Minimum direct gap and effective hole mass computed for crystals that contain selenium

For 7 crystals that contain selenium, the minimum direct gap and effective hole mass were calculated with vdW-DF-cx in SIESTA 5.4.2 and collected in the table below. Before these calculations, all structures had been relaxed using rev-vdW-DF2. Mean atomic masses were taken from the composition given by each formula and were not part of the calculated results.

| crystal | minimum direct gap (eV) | hole mass (mₑ) | mean atomic mass (u) |
|---|---|---|---|
| WMo3Te6Se2 (Cm) | 0.97 | 1.8 | 116.3 |
| W2Mo2Te7Se (P3m1) | 0.70 | 1.3 | 127.6 |
| W2TeSe3 (C2/m) | 1.21 | 1.0 | 122.0 |
| MoSe2 (P6_3/mmc) | 1.42 | 1.0 | 84.6 |
| SnPbSeS (Pm) | 0.89 | 0.4 | 109.2 |
| Zr2SeS3 (P3m1) | 1.00 | 0.3 | 59.6 |
| Ge2TeSe (Pmc2_1) | 0.44 | 0.3 | 88.0 |

The table showed a tendency for crystals of higher mean atomic mass to have a larger effective hole mass. An exception was SnPbSeS: its mean atomic mass of 109.2 u was higher than the 84.6 u of MoSe2, yet its effective hole mass, 0.4 mₑ, was smaller than that of MoSe2, 1.0 mₑ. The 3 crystals that contain molybdenum had a mean effective hole mass of 1.4 mₑ, the others a mean of 0.5 mₑ.